# Elastic constant C33 and maximum zone-centre phonon frequency without LO shift of selected crystals of two elements

Using GPAW 26.7.0 at the r2SCAN level, the elastic constant C33 and maximum zone-centre phonon frequency without LO shift were obtained for 10 crystals of two elements. They are listed below.

```
crystal	structure	C33 (GPa)	max. phonon at Γ, no LO shift (cm⁻¹)
ZnTe	P6_422	97.9	190.45
TlSe	I4/mcm	70.6	193.50
SrGa2	P6/mmm	75.0	221.35
TiIn	P4/mmm	158.1	238.65
TaP	I4_1md	308.4	409.11
PdS	P4_2/mmc	243.1	409.97
SiGe	P3m1	203.8	417.42
Si3Sn	P3m1	184.0	469.35
SiGe	P-3m1	194.8	490.02
WC	WC type	991.5	618.77
```

Where the maximum zone-centre phonon frequency without LO shift is higher, the elastic constant C33 is mostly higher too. The tendency does not hold for Si3Sn and TaP. Although Si3Sn has the higher maximum zone-centre phonon frequency without LO shift of the two (469.35 cm⁻¹, 409.11 cm⁻¹), its elastic constant C33 of 184.0 GPa is lower than the 308.4 GPa of TaP.